For 9 films that contain gallium, the table gives the electron affinity, band gap and ionisation energy as calculated in VASP at the LAK level. These calculations start from structures relaxed with r2SCAN.

```
crystal            crystal structure    film  electron affinity (eV)  band gap (eV)  ionisation energy (eV)
Al2GaIn2P5(11-20)                R3m   8.0 Å                     3.9            2.0                   5.863
GaInP2(11-20)                   P3m1  10.0 Å                     3.7            2.0                   5.646
GaP(110)                 zinc blende   9.6 Å                     4.1            1.6                   5.726
GaAs(110)                zinc blende  10.1 Å                     4.0            1.3                   5.235
Al2Ga3InSb6(010)                  Cm  13.1 Å                     3.8            0.9                   4.781
GaIn4As5(11-20)                  R3m   6.4 Å                     4.4            0.8                   5.202
CaGaGeH(11-20)                  P3m1   8.3 Å                     3.5            0.8                   4.301
GaSb(10-10)                 wurtzite  11.2 Å                     3.9            0.7                   4.601
GaIn2Sb3(010)                   Imm2  20.3 Å                     4.0            0.6                   4.585
```

For the 3 entries that contain phosphorus, the mean band gap comes to 1.9 eV. The other entries average 0.8 eV. There is a tendency for the ionisation energy to be higher when the band gap is larger. CaGaGeH(11-20) and GaSb(10-10) go against this tendency. CaGaGeH(11-20) has the larger band gap (0.8 eV against 0.7 eV), yet its ionisation energy is lower: 4.301 eV against 4.601 eV.